# Table of maximum atomic spin moment and formation energy for crystals that contain manganese

We calculate the maximum atomic spin moment and formation energy of 10 crystals that contain manganese. We use PBE+U and run the calculations in VASP 6.6.1. The table below shows the results. The formula fixes the mean atomic mass. The calculations do not produce it.

```
crystal     structure  max. spin moment of an atom (μB)  formation energy (eV/atom)  mean atomic mass (u)
ZrMn9O15           Cm                              4.64                       -2.04                  33.0
MnFe2O3          Cmmm                              4.61                       -1.63                  35.8
RbLi7Mn2O6       C2/m                              4.45                       -1.92                  21.2
Sr2CaMn3O6       Fmmm                              4.41                       -2.31                  39.7
VMn5Co2O12       C2/m                              4.04                       -1.73                  31.8
Li2MnF5          C2/c                              3.83                       -3.02                  20.5
Sr2CaMn3O9       Fmm2                              3.21                       -2.46                  34.9
CsRbMnO3         Cmce                              3.13                       -1.77                  53.6
Sr3V2MnO9          P1                              3.02                       -2.75                  37.6
K3VMn2O8        P-3m1                              2.68                       -1.85                  29.0
```

Compare the maximum atomic spin moment with the formation energy. No clear trend links them in this set. The 3 crystals that contain vanadium have a mean maximum atomic spin moment of 3.25 μB. The others have a mean of 4.04 μB. The maximum atomic spin moment ranges from 2.68 μB for K3VMn2O8 to 4.64 μB for ZrMn9O15.